### Maximum atomic spin moment and band gap across crystals that contain oxygen

This table brings together 12 crystals that contain oxygen and reports their maximum atomic spin moment and band gap, which we compute with PBE0 in the unnamed code. We take the geometries from an earlier relaxation with PBEsol.

| crystal | structure | max. spin moment of an atom (μB) | band gap (eV) |
|---|---|---|---|
| Li2Cu2TeO6 | C2/m | 0.73 | 4.71 |
| Na2Cu2TeO6 | C2/m | 0.74 | 4.58 |
| LuCrO3 | Pnma | 2.42 | 4.98 |
| CrBiO3 | R32 | 2.48 | 2.91 |
| Sr2MnSiO6 | P-3m1 | 2.59 | 4.46 |
| Sr2MnGeO6 | P-3m1 | 2.61 | 4.75 |
| Sr2MnPbO6 | P-3m1 | 2.62 | 3.27 |
| Sr2MnSnO6 | P-3m1 | 2.63 | 4.73 |
| VMn2PO7 | Cm | 4.00 | 2.05 |
| Fe2TeSO8F2 | C2 | 4.08 | 4.23 |
| FeSO4F | C2/c | 4.11 | 4.17 |
| Mn2P2O7 | C2/m | 4.23 | 5.27 |

In this set, the maximum atomic spin moment does not follow the band gap in any recognizable way. Replacing one element by the next in its group moves the maximum atomic spin moment up at some steps and down at others: Sr2MnSiO6 2.59 μB, Sr2MnGeO6 2.61 μB, Sr2MnSnO6 2.63 μB, Sr2MnPbO6 2.62 μB.